Gathered in the table are 12 crystals of space group P-6m2, together with their band gaps as calculated with VASP 6.6.1 using revTPSS. Before these calculations, all structures were relaxed using r2SCAN. Unlike the other entries, the mean atomic mass is taken from the formula rather than from the calculations.

| crystal | mean atomic mass (u) | band gap (eV) |
|---|---|---|
| HfCo6Si2Ge4 | 67.60 | 0.00 |
| TaNb2N3 | 68.13 | 0.00 |
| Cd2AsCl | 83.80 | 0.00 |
| Cs2HfPCl | 102.15 | 0.00 |
| Cs2ZrPCl | 84.69 | 0.00 |
| BeIn2P2S | 55.44 | 0.28 |
| NaCa4AsO3 | 34.02 | 0.99 |
| Y2BeP2S | 46.81 | 1.04 |
| KCa4AsO3 | 35.81 | 1.44 |
| RbCa4AsO3 | 40.97 | 1.53 |
| CsCa4AsO3 | 46.24 | 1.66 |
| Mg4Se3S | 45.77 | 2.53 |

The data suggest that the band gap is generally smaller in crystals whose mean atomic mass is higher. One pair that goes against it is CsCa4AsO3 and NaCa4AsO3. Although CsCa4AsO3 has the higher mean atomic mass, 46.24 u compared with 34.02 u, its band gap of 1.66 eV is larger than the 0.99 eV of NaCa4AsO3. The band gap climbs at each step through NaCa4AsO3 0.99 eV, KCa4AsO3 1.44 eV, RbCa4AsO3 1.53 eV, CsCa4AsO3 1.66 eV, a series in which only one element moves down its group.